# Crystals that contain copper: mean nearest-neighbour distance, density and band gap

The following 7 crystals that contain copper were calculated with optB86b-vdW+U in VASP, and the table gives their mean nearest-neighbour distance, density and band gap. The column of mean atomic mass is included for reference and is determined by composition alone.

```
crystal  structure  mean nearest-neighbour distance (Å)  density (g/cm³)  mean atomic mass (u)  band gap (eV)
Cu6SiO8      F-43m                               1.8176              4.2                  35.8          0.580
AlCuO2    P6_3/mmc                               1.8746              5.1                  30.6          2.247
GaCuO2    P6_3/mmc                               1.8900              6.2                  41.3          1.173
CuScO2    P6_3/mmc                               1.9009              4.6                  35.1          2.779
InCuO2    P6_3/mmc                               1.9260              6.3                  52.6          0.501
GaCuO2        P4mm                               1.9864              5.4                  41.3          0.000
AlCuTe2      I-42d                               2.6075              5.2                  86.4          1.434
```

There is a tendency for the mean atomic mass to be higher in crystals whose mean nearest-neighbour distance is larger, with some exceptions. The tendency does not hold for AlCuO2 compared with Cu6SiO8. With a larger mean nearest-neighbour distance (1.8746 Å, against 1.8176 Å for Cu6SiO8), AlCuO2 has a lower mean atomic mass, 30.6 u against 35.8 u.